## Films with (010) faces compared by electron affinity, band gap and ionisation energy

The table below lists the electron affinity, band gap and ionisation energy of 8 films with (010) faces, calculated with HSE03 in VASP 6.6.1. The geometries entering these calculations come from a prior relaxation with r2SCAN.

| crystal | crystal structure | film | electron affinity (eV) | band gap (eV) | ionisation energy (eV) |
|---|---|---|---|---|---|
| Ga2InAs3(010) | Imm2 | 12.5 Å | 3.971 | 1.2 | 5.19 |
| Ga3AsN2(010) | Cmc2_1 | 8.9 Å | 3.678 | 1.9 | 5.59 |
| TiSiO4(010) | Cmmm | 12.6 Å | 6.216 | 2.3 | 8.52 |
| SiGeSnN4(010) | P2_1/m | 6.3 Å | 4.992 | 1.5 | 6.50 |
| Sc4AlN5(010) | Immm | 6.7 Å | 2.767 | 1.3 | 4.10 |
| GaIn2Sb3(010) | Imm2 | 13.5 Å | 3.946 | 0.8 | 4.70 |
| Sc3AlN4(010) | C2/m | 4.6 Å | 2.784 | 1.1 | 3.91 |
| YScN2(010) | C2/m | 14.9 Å | 2.495 | 0.8 | 3.34 |

In most cases, a crystal with a higher ionisation energy also has a larger band gap, though this should be read as a tendency rather than a strict rule. Looking closely, GaIn2Sb3(010) and Sc3AlN4(010) do not fit the pattern. The ionisation energy is 4.70 eV for GaIn2Sb3(010) and 3.91 eV for Sc3AlN4(010), while the band gap is 0.8 eV for GaIn2Sb3(010) and 1.1 eV for Sc3AlN4(010), so the band gap of GaIn2Sb3(010) is smaller.